Using PBE in VASP, we calculated the elastic constant C33 and density of 8 crystals that contain gallium, and the results are listed below.

```
crystal,C33 (GPa),density (g/cm³)
Sc3GaN4 (P4/mmm),345,4.84
GaBSbP (R3m),196,4.92
Ga2InSbAs2 (P3m1),104,5.22
AlGaIn2P4 (P-42m),104,3.98
AlGaIn2Sb4 (R3m),82,5.08
Al2GaSb2As (P3m1),106,4.39
Ga2BAs3 (P3m1),175,5.09
Al2Ga3InP6 (P3m1),155,3.59
```

At the top end of the elastic constant C33 range sits Sc3GaN4 with 345 GPa, and at the bottom end sits AlGaIn2Sb4 with 82 GPa. For these crystals, elastic constant C33 and density do not follow each other in any clear way. Splitting the table, the 4 entries that contain indium come out at a mean elastic constant C33 of 111 GPa, compared with 206 GPa for the remainder. PBE typically overestimates volumes slightly, and the densities are correspondingly a little too low.